Point defects in crystals that contain copper, with calculated gap between filled and empty levels and maximum atomic spin moment

Here you will find 7 point defects in crystals that contain copper, each with its gap between filled and empty levels and maximum atomic spin moment. None of these values are measured. They come from HSE06 calculations run in VASP 6.6.1. The structures used here are not relaxed with the same method. They were relaxed earlier with PBEsol.

```json
[
  {"crystal": "AlGaCu2O4", "crystal structure": "P-3m1", "defect": "Hg-doped, cell of 32 atoms", "gap between filled and empty levels (eV)": 0.00, "max. spin moment of an atom (μB)": 0.11},
  {"crystal": "GaInCu2O4", "crystal structure": "P-3m1", "defect": "Ga vacancy, cell of 31 atoms", "gap between filled and empty levels (eV)": 0.00, "max. spin moment of an atom (μB)": 0.28},
  {"crystal": "AlInCu2O4", "crystal structure": "P-6m2", "defect": "12.5% N", "gap between filled and empty levels (eV)": 0.00, "max. spin moment of an atom (μB)": 0.42},
  {"crystal": "K5CuSb2", "crystal structure": "R-3m", "defect": "Ge-doped, +1.2% biaxial strain in the (0001) plane, cell of 32 atoms", "gap between filled and empty levels (eV)": 0.61, "max. spin moment of an atom (μB)": 0.22},
  {"crystal": "AlCuO2", "crystal structure": "P6_3/mmc", "defect": "Cu-on-Al antisite, cell of 32 atoms", "gap between filled and empty levels (eV)": 0.68, "max. spin moment of an atom (μB)": 0.94},
  {"crystal": "InCuSe2", "crystal structure": "I-42d", "defect": "Gd-doped, cell of 32 atoms", "gap between filled and empty levels (eV)": 0.92, "max. spin moment of an atom (μB)": 6.89},
  {"crystal": "Cs3CuO", "crystal structure": "P6_3/mmc", "defect": "N-doped, cell of 30 atoms", "gap between filled and empty levels (eV)": 1.80, "max. spin moment of an atom (μB)": 0.62}
]
```

Across the table, a larger maximum atomic spin moment tends to go with a larger gap between filled and empty levels. AlInCu2O4 with 12.5% N and Ge-doped K5CuSb2 go against this tendency. AlInCu2O4 with 12.5% N has the larger maximum atomic spin moment of the two (0.42 μB against 0.22 μB), yet its gap between filled and empty levels (0.00 eV) is smaller than that of Ge-doped K5CuSb2 (0.61 eV). The maximum atomic spin moment ranges from 0.11 μB for Hg-doped AlGaCu2O4 to 6.89 μB for Gd-doped InCuSe2. If you separate the 3 crystals that contain indium from the others, their mean maximum atomic spin moment is 2.53 μB, against 0.47 μB for the remainder.